Results for crystals that contain barium: mean nearest-neighbour distance and band gap

For 17 crystals that contain barium, the mean nearest-neighbour distance and band gap were calculated with r2SCAN, using the unnamed code. The results are given in the table below.

| crystal | structure | mean nearest-neighbour distance (Å) | band gap (eV) |
|---|---|---|---|
| Ba2CuTe3 | P-6 | 2.803 | 0.000 |
| BaSrH3Se6N | P-62c | 1.903 | 0.262 |
| BaCuIrAs2 | I-4m2 | 2.649 | 0.000 |
| Ba2RuPbO6 | P4/mmm | 2.201 | 0.000 |
| BaSr3Nb2Al2O12 | I4mm | 2.094 | 0.824 |
| Ba3In2Te3O3 | Imm2 | 2.532 | 0.000 |
| BaAlGeF | P4/nmm | 2.619 | 0.000 |
| BaMnF6 | R-3m | 1.931 | 3.420 |
| Ba2InPO6 | P4/mmm | 2.047 | 0.709 |
| BaPb3O4 | I4mm | 2.339 | 2.296 |
| BaCa3Cl4F4 | I4mm | 2.590 | 6.126 |
| BaCaRuBO6 | F-43m | 1.973 | 0.254 |
| BaAgP | P6_3/mmc | 2.876 | 0.406 |
| Ba4CaZr5O15 | Cmmm | 2.255 | 3.733 |
| BaS | P6_3/mmc | 3.107 | 2.904 |
| Ba6AlGaO10 | I-42m | 2.203 | 0.000 |
| BaZrSe3 | cubic perovskite | 2.848 | 0.411 |

The mean nearest-neighbour distance does not follow the band gap in any clear way across this set. Of the crystals in the table, BaS has the largest mean nearest-neighbour distance, at 3.107 Å, and BaSrH3Se6N has the smallest, at 1.903 Å.